## Crystals of space group F-43m and their minimum optical phonon frequency and volume per atom

Listed here are 15 crystals of space group F-43m together with their minimum optical phonon frequency and volume per atom. The calculations used PET-OMat-S as implemented in UPET.

```
crystal,min. optical phonon at Γ (cm⁻¹),volume per atom (Å³)
Fe2CoSi,256,11.0
CoNi2Cu,190,11.1
CeCdNi4,107,14.7
YHfFe4,127,14.8
MnInNiPt,100,15.4
ZrTiIrMo,157,16.7
CaMgAgN,-191,17.8
LaCeCu4,80,17.9
FeMo4S8,105,18.0
ZrHfAlCu,109,18.4
ZrAg5,15,18.8
BaNbPt4,-71,19.6
LaSmCrGa6,69,19.8
Mn4AlCuSe8,73,21.4
MgSc4MnSe8,63,25.1
```

Crystals with a higher minimum optical phonon frequency mostly have a smaller volume per atom. The trend does not hold for Mn4AlCuSe8 and CaMgAgN. Although the minimum optical phonon frequency of Mn4AlCuSe8 is higher (73 cm⁻¹ versus −191 cm⁻¹), its volume per atom is larger (21.4 Å³ versus 17.8 Å³). MgSc4MnSe8 and Fe2CoSi mark the two ends of the range in volume per atom, with 25.1 Å³ and 11.0 Å³.

Negative entries in the phonon table stand for imaginary frequencies. Any imaginary frequency means the structure is not stable in this form.